# Maximum instantaneous d-shell moment and maximum lasting d-shell moment of crystals of space group I4_1md

We calculated the maximum instantaneous d-shell moment and maximum lasting d-shell moment of 11 crystals of space group I4_1md with PBEsol+DMFT. The runs were done in w2dynamics. The table shows the results. Relaxation of the structures was done earlier, with r2SCAN. The DMFT results are for the paramagnetic state at 600 K.

```json
[
  {"crystal": "NiAsO4", "max. instantaneous moment of a d shell (μB)": 1.410, "max. lasting moment of a d shell (μB)": 0.8},
  {"crystal": "IrRuO4", "max. instantaneous moment of a d shell (μB)": 1.497, "max. lasting moment of a d shell (μB)": 0.3},
  {"crystal": "NbN", "max. instantaneous moment of a d shell (μB)": 1.572, "max. lasting moment of a d shell (μB)": 0.0},
  {"crystal": "TiVO4", "max. instantaneous moment of a d shell (μB)": 1.573, "max. lasting moment of a d shell (μB)": 0.8},
  {"crystal": "TiS", "max. instantaneous moment of a d shell (μB)": 1.584, "max. lasting moment of a d shell (μB)": 0.0},
  {"crystal": "Ti4CO", "max. instantaneous moment of a d shell (μB)": 1.592, "max. lasting moment of a d shell (μB)": 0.1},
  {"crystal": "NbS", "max. instantaneous moment of a d shell (μB)": 1.707, "max. lasting moment of a d shell (μB)": 0.1},
  {"crystal": "VGeS4", "max. instantaneous moment of a d shell (μB)": 1.842, "max. lasting moment of a d shell (μB)": 0.6},
  {"crystal": "TiVS4", "max. instantaneous moment of a d shell (μB)": 1.873, "max. lasting moment of a d shell (μB)": 0.6},
  {"crystal": "VS", "max. instantaneous moment of a d shell (μB)": 1.908, "max. lasting moment of a d shell (μB)": 0.3},
  {"crystal": "MoSnO4", "max. instantaneous moment of a d shell (μB)": 2.162, "max. lasting moment of a d shell (μB)": 1.8}
]
```

The maximum instantaneous d-shell moment ranges from 1.410 μB for NiAsO4 to 2.162 μB for MoSnO4. There is no clear link between the maximum instantaneous d-shell moment and the maximum lasting d-shell moment here. For NbN, the maximum instantaneous d-shell moment is 1.572 μB and the maximum lasting d-shell moment is 0.0 μB. For TiVO4, they are 1.573 μB and 0.8 μB. So the maximum instantaneous d-shell moment matches closely, but the maximum lasting d-shell moment clearly differs.